Surface energy and ionisation energy for a set of films with (001) faces

For 14 films with (001) faces I calculated the surface energy and ionisation energy with PBE, running the calculations in Quantum ESPRESSO. The table lists the results.

```
crystal,crystal structure,film,surface energy (J/m²),ionisation energy (eV)
KBr(001),rock salt,16.8 Å,0.1,6.00
GeO2(001),rutile,4.4 Å,2.1,6.92
TiO2(001),Pnma,4.5 Å,0.7,6.35
AgCl(001),rock salt,14.0 Å,0.1,5.53
BiVO4(001),I4_1/a,11.8 Å,0.3,7.30
AgReO4(001),I4_1/a,11.6 Å,0.2,7.45
TaAlO4(001),P2/c,4.9 Å,1.2,6.77
SiO2(001),rutile,5.4 Å,0.7,7.87
Rb5H4Cl(001),I4/mmm,12.4 Å,0.1,3.62
Cd2P3Cl(001),C2/c,3.8 Å,0.4,5.02
YN(001),rock salt,9.8 Å,1.0,3.17
CaZnF4(001),I4_1/a,11.2 Å,0.4,8.34
ZrO2(001),P2_1/c,8.0 Å,1.1,7.11
AlGaO3(001),C2/m,5.6 Å,1.8,7.04
```

Knowing the surface energy of a crystal in this table tells little about its ionisation energy.